### Minimum direct gaps across a set of crystals that contain tungsten

The table below gives the minimum direct gaps of 10 crystals that contain tungsten, calculated with r2SCAN+rVV10 in the unnamed code. The mean atomic mass in the table is not a calculated result. It follows directly from the chemical formula.

```
crystal	minimum direct gap (eV)	mean atomic mass (u)
CrWO6 (Pm)	2.796	41.5
WMoO6 (Pmn2_1)	2.665	47.0
WMo3S8 (P-6m2)	1.597	60.7
W4S3O5 (Cm)	1.480	76.0
Ag2WSe4 (I-42m)	1.474	102.2
AlWO4 (C2/m)	1.448	45.8
WMo3Se8 (P-6m2)	1.374	92.0
W3MoO8 (P-6m2)	1.373	64.6
WMoSe2S2 (P-6m2)	1.169	83.6
W3MoTe8 (P-6m2)	0.941	139.0
```

As a rule, the crystals with a higher mean atomic mass have a smaller minimum direct gap, though the rule is not strict. Ag2WSe4 and W3MoO8 run against this: Ag2WSe4 has the higher mean atomic mass (102.2 u against 64.6 u), yet its minimum direct gap is larger (1.474 eV against 1.373 eV).